# Elastic constant C13, elastic constant C33, elastic constant C11 and bulk modulus of crystals that contain selenium

The table below collects the elastic constant C13, elastic constant C33, elastic constant C11 and bulk modulus for 7 crystals that contain selenium, computed with HSE06+D3 in VASP 6.6.1.

```
crystal  structure  C13 (GPa)  C33 (GPa)  C11 (GPa)  bulk modulus (GPa)
Ga2TeSe       P3m1       6.61         21      86.21               23.24
Al2TeSe       P3m1       5.04         18      82.70               21.17
ScSiSe3      P-31m       4.83         20     101.11               24.44
Zr2SeS3      P-3m1       4.31         23     130.12               29.07
ZrSe2    CdI2 type       4.23         24     113.24               26.88
Zr2Se3S      P-3m1       4.14         23     118.19               27.33
SeCO           R3m       0.64         21       6.76                4.38
```

Sort the crystals by elastic constant C11 and by bulk modulus, and you get exactly the same order, with no exceptions. On average, the 3 crystals that contain zirconium come to a bulk modulus of 27.76 GPa, while the remaining crystals average 18.31 GPa.